The table below lists the elastic constant C13 and effective electron mass of 13 crystals of space group I-4m2, as calculated with PBEsol in GPAW.

<table>
<tr><th>crystal</th><th>C13 (GPa)</th><th>electron mass (mₑ)</th></tr>
<tr><td>Al2InSb3</td><td>37</td><td>0.057</td></tr>
<tr><td>Al2InSbAs2</td><td>46</td><td>0.071</td></tr>
<tr><td>AlSnBrN2</td><td>85</td><td>0.073</td></tr>
<tr><td>Al2GaSb3</td><td>40</td><td>0.077</td></tr>
<tr><td>Al2InP2N</td><td>78</td><td>0.082</td></tr>
<tr><td>MgHg2S3</td><td>53</td><td>0.084</td></tr>
<tr><td>Zn3Te2S</td><td>46</td><td>0.106</td></tr>
<tr><td>Al3Sb2As</td><td>45</td><td>0.134</td></tr>
<tr><td>KLiMgTe2</td><td>10</td><td>0.206</td></tr>
<tr><td>SnSiO4</td><td>145</td><td>0.303</td></tr>
<tr><td>Al2BAsP2</td><td>69</td><td>0.310</td></tr>
<tr><td>CsAlF4</td><td>12</td><td>0.530</td></tr>
<tr><td>SiO2</td><td>37</td><td>0.634</td></tr>
</table>

At the upper end of the range, SiO2 reaches an effective electron mass of 0.634 mₑ. At the lower end stands Al2InSb3, with 0.057 mₑ. The data do not show any evident connection between the elastic constant C13 and the effective electron mass. The 3 crystals that contain indium have a mean effective electron mass of 0.070 mₑ, compared with 0.246 mₑ for the others.